### Calculated lattice parameter a and lattice parameter b of crystals of space group Ccce that contain gold

Given below are lattice parameter a and lattice parameter b of 6 crystals of space group Ccce that contain gold, as calculated with r2SCAN using the unnamed code. No calculation was needed for the mean atomic mass, which follows directly from the formula.

| crystal | mean atomic mass (u) | a (Å) | b (Å) |
|---|---|---|---|
| AuBi4 | 207 | 6.67 | 13.253 |
| AuPb4 | 205 | 6.97 | 12.234 |
| AuSn4 | 134 | 6.49 | 12.025 |
| Ga4Au | 95 | 5.50 | 11.782 |
| AuGe4 | 97 | 6.01 | 10.759 |
| AuSi4 | 62 | 5.60 | 10.298 |

At 13.253 Å, the lattice parameter b of AuBi4 is the largest in the table. The smallest is that of AuSi4, at 10.298 Å. A tendency is seen: as the lattice parameter b rises, the mean atomic mass mostly rises with it. Against this trend, the mean atomic mass of Ga4Au (95 u) is lower than that of AuGe4 (97 u), even though the lattice parameter b of Ga4Au (11.782 Å) is larger than that of AuGe4 (10.759 Å). Down one group of the periodic table, with all else fixed, the lattice parameter b increases steadily: AuSi4 10.298 Å, AuGe4 10.759 Å, AuSn4 12.025 Å, AuPb4 12.234 Å.